Calculated density of states near the Fermi level and net spin moment per atom for crystals of four elements

For this report, 13 crystals of four elements were studied. Their density of states near the Fermi level and net spin moment per atom, as calculated with PBEsol in Quantum ESPRESSO, are shown in the table. The mean atomic mass in the table is not a result of the calculations. It follows directly from the formula of each crystal.

| crystal | structure | DOS within 0.2 eV of the Fermi level (states/eV per atom) | mean atomic mass (u) | net moment per atom (μB) |
|---|---|---|---|---|
| VCr2As2I2 | C2/m | 0.4 | 80 | 1.26 |
| BaCoSO | Cmcm | 0.6 | 61 | 0.74 |
| CrFeNiCu | P4mm | 1.0 | 58 | 0.61 |
| Ca2FeCl2O2 | I4/mmm | 0.2 | 34 | 0.46 |
| MnGa2PbO6 | P-6m2 | 0.1 | 50 | 0.39 |
| TiAl4Ag2Mo | P4/mmm | 0.6 | 58 | 0.25 |
| Ba2CoHgO4 | P4/mmm | 0.3 | 75 | 0.24 |
| CoHgPb2O4 | P4/mmm | 0.5 | 92 | 0.23 |
| Y2CoNiO6 | P-6m2 | 0.7 | 39 | 0.22 |
| La2CoCuSb4 | P-4m2 | 0.7 | 111 | 0.13 |
| CoNiPd2O4 | P2/m | 0.5 | 49 | 0.11 |
| Al5Cu2IrRu | Pmm2 | 0.7 | 62 | 0.07 |
| MnCrB7C | Pm | 0.3 | 19 | 0.05 |

- Among these crystals, the net spin moment per atom is largest for VCr2As2I2 (1.26 μB) and smallest for MnCrB7C (0.05 μB).
- For this set of crystals, the mean atomic mass does not follow the net spin moment per atom in any obvious way.
- If the table is split, the 3 crystals that contain chromium give a mean net spin moment per atom of 0.64 μB, and the remaining crystals give 0.28 μB.